### Calculated c-axis product of resistivity and mean free path, c-axis Drude plasma energy and lattice parameter a for crystals of space group I4/mmm that contain tungsten

The table below lists c-axis product of resistivity and mean free path, c-axis Drude plasma energy and lattice parameter a for 9 crystals of space group I4/mmm that contain tungsten, calculated with PBE in VASP 6.6.1.

| crystal | c-axis product of resistivity and mean free path (×10⁻¹⁶ Ω m²) | c-axis Drude plasma energy (eV) | a (Å) |
|---|---|---|---|
| W2Mo | 7.75 | 7.529 | 3.18 |
| AgW4 | 10.42 | 4.202 | 3.26 |
| TiAl2W | 8.82 | 5.617 | 3.90 |
| Re2W | 5.35 | 8.363 | 3.14 |
| W4Mo | 8.51 | 7.228 | 3.18 |
| WMo2 | 6.67 | 7.890 | 3.17 |
| NbW4 | 13.86 | 5.610 | 3.20 |
| TiW2 | 12.67 | 4.410 | 3.18 |
| TaW2 | 11.30 | 6.169 | 3.22 |

Among these crystals the c-axis product of resistivity and mean free path is largest for NbW4 (13.86 ×10⁻¹⁶ Ω m²) and smallest for Re2W (5.35 ×10⁻¹⁶ Ω m²). As a tendency, the crystals whose c-axis product of resistivity and mean free path is larger show a lower c-axis Drude plasma energy.

Against the tendency, NbW4 shows a larger c-axis product of resistivity and mean free path than AgW4 (13.86 ×10⁻¹⁶ Ω m² against 10.42 ×10⁻¹⁶ Ω m²) together with a higher c-axis Drude plasma energy (5.610 eV against 4.202 eV). The mean c-axis product of resistivity and mean free path is 7.64 ×10⁻¹⁶ Ω m² among the 3 crystals that contain molybdenum and 10.40 ×10⁻¹⁶ Ω m² among the remainder.